# Calculated formation energy, density and volume per atom of crystals that contain tin

Using SevenNet 0.13.0 at the SevenNet-l3i5+D3(BJ) level, we obtained the formation energy, density and volume per atom of 9 crystals that contain tin, as listed below.

<table>
<tr><th>crystal</th><th>structure</th><th>formation energy (eV/atom)</th><th>density (g/cm³)</th><th>volume per atom (Å³)</th></tr>
<tr><td>SiGeSn2O8</td><td>Cmmm</td><td>-1.90</td><td>6.2</td><td>10.472</td></tr>
<tr><td>GeSnO4</td><td>F-43m</td><td>-1.34</td><td>2.8</td><td>25.054</td></tr>
<tr><td>Sn4SeS7</td><td>Cm</td><td>-0.52</td><td>4.7</td><td>23.074</td></tr>
<tr><td>Hf2SnSe4S2</td><td>Cm</td><td>-1.09</td><td>6.6</td><td>23.924</td></tr>
<tr><td>BaTiSnPbO6</td><td>P4/nmm</td><td>-2.33</td><td>7.5</td><td>13.355</td></tr>
<tr><td>SiGeSn2O8</td><td>P2/m</td><td>-1.90</td><td>6.2</td><td>10.484</td></tr>
<tr><td>SiGeSnN4</td><td>Pm</td><td>-0.36</td><td>5.0</td><td>13.181</td></tr>
<tr><td>Si2GeSn3N8</td><td>Cm</td><td>-0.23</td><td>6.3</td><td>11.177</td></tr>
<tr><td>CsRbSnF6</td><td>P-3m1</td><td>-2.86</td><td>4.5</td><td>18.595</td></tr>
</table>

No clear relation between formation energy and density is apparent in this table. The 4 crystals that contain oxygen have a mean formation energy of -1.87 eV/atom, compared with -1.01 eV/atom for the rest. The formation energy ranges from -2.86 eV/atom for CsRbSnF6 to -0.23 eV/atom for Si2GeSn3N8.